### Project table of point defects in crystals that contain carbon with substitution energy, distance to the site's neighbours and change in volume per atom

This table holds the substitution energy, distance to the site's neighbours and change in volume per atom for 12 point defects in crystals that contain carbon. None of it is measured: the numbers were computed with PBEsol, using Quantum ESPRESSO 7.5.

| crystal | crystal structure | defect | substitution energy (eV) | mean distance to neighbours (Å) | change in volume (%) |
|---|---|---|---|---|---|
| C | diamond | N-doped, +0.5% biaxial strain in the (111) plane, cell of 32 atoms | 4.1 | 1.592 | 0.06 |
| MgAl2C2 | P-3m1 | Sn-doped, cell of 30 atoms | 4.0 | 2.209 | 3.22 |
| Si2PbC3 | P3m1 | P-doped, cell of 36 atoms | 1.6 | 1.874 | -0.51 |
| TaVC2 | I4_1/amd | Mo-doped, cell of 32 atoms | 1.2 | 2.155 | -0.59 |
| Hf4C3N | Cmmm | B-doped, cell of 32 atoms | 3.3 | 2.329 | 1.09 |
| SiC | P6_3mc | Fe-doped, cell of 32 atoms | 3.5 | 1.886 | 0.04 |
| SiPbC2 | P3m1 | Al-doped, cell of 48 atoms | 0.0 | 2.074 | 0.18 |
| Cs2GeCS | P-6m2 | Sb-doped, cell of 35 atoms | 0.0 | 2.457 | 2.84 |
| Si3C | P-4m2 | Al-doped, cell of 32 atoms | -0.8 | 2.040 | -1.68 |
| Ti2Nb2CN3 | Pmmm | Sn-doped, cell of 32 atoms | 6.0 | 2.195 | 2.42 |
| SnGeSiC | P3m1 | Sb-doped, cell of 36 atoms | 1.3 | 2.267 | 0.61 |
| Zr4HfC2N3 | R3m | F-doped, cell of 30 atoms | -2.8 | 2.470 | 0.54 |

The largest change in volume per atom belongs to Sn-doped MgAl2C2, with 3.22 %, and the smallest change in volume per atom to Al-doped Si3C, with -1.68 %. Where the change in volume per atom is larger, the distance to the site's neighbours is usually larger too. Take Sn-doped MgAl2C2 (change in volume per atom 3.22 %, distance to the site's neighbours 2.209 Å) and F-doped Zr4HfC2N3 (change in volume per atom 0.54 %, distance to the site's neighbours 2.470 Å). The first has the larger change in volume per atom, but its distance to the site's neighbours is smaller, which goes against the trend. N-doped C and Mo-doped TaVC2 likewise do not follow the tendency. Although N-doped C has the larger change in volume per atom of the two (0.06 % versus -0.59 %), N-doped C has a smaller distance to the site's neighbours, with 1.592 Å versus 2.155 Å for Mo-doped TaVC2.